The shear modulus and heat capacity at 300 K of 10 crystals of two elements follow, all computed in VASP with PBEsol.

```
crystal             shear modulus (GPa)  isobaric heat capacity at 300 K (J/(K·mol of atoms))
Si5Ge (P3m1)                      60.41                                                  20.5
Sr3Ca (Cu3Au type)                 6.68                                                  26.0
NbSi (Cmcm)                      103.25                                                  22.1
LaBi (rock salt)                  28.36                                                  24.9
FeSi (CsCl type)                 123.69                                                  21.4
ZrB (rock salt)                   86.73                                                  20.8
TaMo2 (Fmmm)                     108.07                                                  23.9
TiGa (P4/mmm)                     75.15                                                  24.0
SiSn2 (I4_1/amd)                  36.02                                                  24.9
Hg2Pd (P4/mmm)                    27.17                                                  25.1
```

The highest shear modulus belongs to FeSi (123.69 GPa), the lowest to Sr3Ca (6.68 GPa). As a rule, where the shear modulus is higher, the heat capacity at 300 K is lower. Exceptions exist, among them TaMo2 and Si5Ge. The shear modulus of TaMo2 is higher (108.07 GPa versus 60.41 GPa), while its heat capacity at 300 K is higher (23.9 J/(K·mol of atoms) versus 20.5 J/(K·mol of atoms)).